The table holds calculated outward shift of the neighbours, defect formation energy, density of states near the Fermi level and maximum shift of a host atom for 8 molybdenum vacancies. All runs used r2SCAN in the unnamed plane-wave code.

\begin{tabular}{lrrrrrr}
\hline
crystal & crystal structure & defect & mean outward shift of neighbours (Å) & defect formation energy (eV) & DOS within 0.4 eV of the Fermi level (states/eV per atom) & max. shift of a host atom (Å) \\
\hline
AlMoB & Cmcm & Mo vacancy, cell of 29 atoms & -0.042 & 2.87 & 0.3 & 0.19 \\
MoN & P6\_3mc & Mo vacancy (site 2 of 2), cell of 47 atoms & 0.004 & -0.06 & 0.4 & 0.16 \\
VMoN2 & P6\_3/mmc & Mo vacancy, cell of 31 atoms & 0.040 & 2.32 & 0.5 & 0.17 \\
WMo & C2/m & Mo vacancy (next to 4 Mo and 4 W), cell of 23 atoms & -0.011 & 3.49 & 0.5 & 0.04 \\
Ta4WMo5 & P4/mmm & Mo vacancy (site 1 of 3), cell of 39 atoms & -0.019 & 3.56 & 0.6 & 0.02 \\
TiMo6 & C2/m & Mo vacancy (next to 8 Mo), cell of 27 atoms & -0.022 & 3.51 & 0.7 & 0.05 \\
V3Mo5 & Im-3m & Mo vacancy (next to 2 Mo and 6 V), cell of 31 atoms & -0.031 & 3.88 & 0.8 & 0.06 \\
OsMo3 & Pm-3n & Mo vacancy, cell of 31 atoms & -0.052 & 2.51 & 0.9 & 0.14 \\
\hline
\end{tabular}

Where the defect formation energy is higher, the maximum shift of a host atom is usually smaller. I note an exception in the Mo vacancy in AlMoB and the Mo vacancy in MoN. The defect formation energy is 2.87 eV for the Mo vacancy in AlMoB and -0.06 eV for the Mo vacancy in MoN, and the maximum shift of a host atom is 0.19 Å and 0.16 Å, so the maximum shift of a host atom of the Mo vacancy in AlMoB is larger.

All defects are neutral. Their energies refer to atoms exchanged with the pure elements.